Table of gap between filled and empty levels, change in volume per atom and distance to the site's neighbours: point defects in crystals that contain oxygen

We calculated the gap between filled and empty levels, change in volume per atom and distance to the site's neighbours of 12 point defects in crystals that contain oxygen with rVV10, using the unnamed plane-wave code. The results are collected in the table.

| crystal | crystal structure | defect | gap between filled and empty levels (eV) | change in volume (%) | mean distance to neighbours (Å) |
|---|---|---|---|---|---|
| WMoO6 | Pm | V-doped, cell of 32 atoms | 0.00 | -0.6 | 1.8613 |
| MgZn2Hg3O6 | P3m1 | Ga-doped, cell of 36 atoms | 0.00 | -0.1 | 1.9248 |
| GeSnO2 | P4/nmm | N-doped, cell of 32 atoms | 0.00 | -1.0 | 2.0532 |
| SrBi2O4 | C2/m | 12.5% S | 2.21 | 11.7 | 2.5388 |
| BiSbAs2O8 | Pm | Si-doped, cell of 36 atoms | 0.00 | -1.9 | 1.6498 |
| MoO3 | Pnma | 12.5% Li | 0.42 | 8.4 | 2.0556 |
| Bi2S2O | Cmme | As-doped, cell of 30 atoms | 0.00 | 0.8 | 2.9262 |
| CuSiO3 | Pmma | Li-doped, cell of 40 atoms | 0.00 | -1.4 | 1.9233 |
| ZrHfO4 | P-4m2 | 25% Y | 0.00 | 2.2 | 2.3083 |
| CrO3 | Ama2 | 16.7% P, −1.2% biaxial strain in the (001) plane | 0.00 | -18.2 | 1.6483 |
| PbO | P6_3mc | Bi-doped, cell of 32 atoms | 0.00 | -0.5 | 2.2477 |
| NiO2 | CdI2 type | Co-doped, cell of 54 atoms | 0.25 | -0.1 | 1.8893 |

If one sorts the crystals by change in volume per atom, the distance to the site's neighbours mostly increases along with it: a larger change in volume per atom tends to come with a larger distance to the site's neighbours. One exception is Co-doped NiO2. Its change in volume per atom is larger than that of N-doped GeSnO2 (-0.1 % against -1.0 %), and still its distance to the site's neighbours, at 1.8893 Å, is smaller than that of N-doped GeSnO2, at 2.0532 Å. Of the crystals in the table, SrBi2O4 with 12.5% S has the largest change in volume per atom (11.7 %) and CrO3 with 16.7% P the smallest (-18.2 %).